We computed minimum direct gap, elastic constant C13 and minimum optical phonon frequency with PBE+D3(BJ) in the unnamed plane-wave code for 8 crystals of space group R3m, and the table gives the results.

```
crystal   minimum direct gap (eV)  C13 (GPa)  min. optical phonon at Γ (cm⁻¹)
LuTlAsCl                     2.32       10.5                               53
GaSe                         0.80       11.1                               56
GaInSe2                      0.34       11.9                               46
KYI2F2                       0.75       11.9                               31
GaInSeS                      0.73       12.0                               50
InTe                         0.23       12.7                               33
InSe                         0.30       13.5                               38
La4Te3S3                     0.97       20.5                               15
```

For the elastic constant C13, the extremes are La4Te3S3 (20.5 GPa) and LuTlAsCl (10.5 GPa). If you compare crystals two at a time, the one with the higher elastic constant C13 mostly has the lower minimum optical phonon frequency. Look at InSe and KYI2F2 to see that the rule is not strict: InSe has a higher elastic constant C13 (13.5 GPa against 11.9 GPa), but a higher minimum optical phonon frequency (38 cm⁻¹ against 31 cm⁻¹). Compare KYI2F2 and GaInSeS: almost equal in elastic constant C13 (11.9 GPa against 12.0 GPa), but well apart in minimum optical phonon frequency (31 cm⁻¹ against 50 cm⁻¹).